Crystals that contain indium: minimum direct gap and effective hole mass

The minimum direct gap and effective hole mass of 9 crystals that contain indium were calculated with PBEsol in VASP and are listed below. All structures were first relaxed with LDA.

```
crystal	structure	minimum direct gap (eV)	hole mass (mₑ)
ZrHfIn4Si2O14	Cm	2.92	2.578
ScInCdO4	R3m	1.35	1.974
Cs2In2Br3F3	R3m	2.82	1.242
In4SeS5	C2	0.48	0.654
NbInPb2O6	P4/mmm	1.59	0.647
InPb2SbO6	P4/mmm	1.73	0.638
Al2InBAs4	Pm	0.52	0.169
In4AsP3	Amm2	0.42	0.087
AlGaInAs3	P3m1	0.31	0.083
```

Of all entries, ZrHfIn4Si2O14 has the largest effective hole mass and AlGaInAs3 the smallest: 2.578 mₑ and 0.083 mₑ. The effective hole mass tends to be larger where the minimum direct gap is larger. InPb2SbO6 and ScInCdO4 go against this. InPb2SbO6 has the larger minimum direct gap (1.73 eV against 1.35 eV), yet its effective hole mass is smaller: 0.638 mₑ against 1.974 mₑ.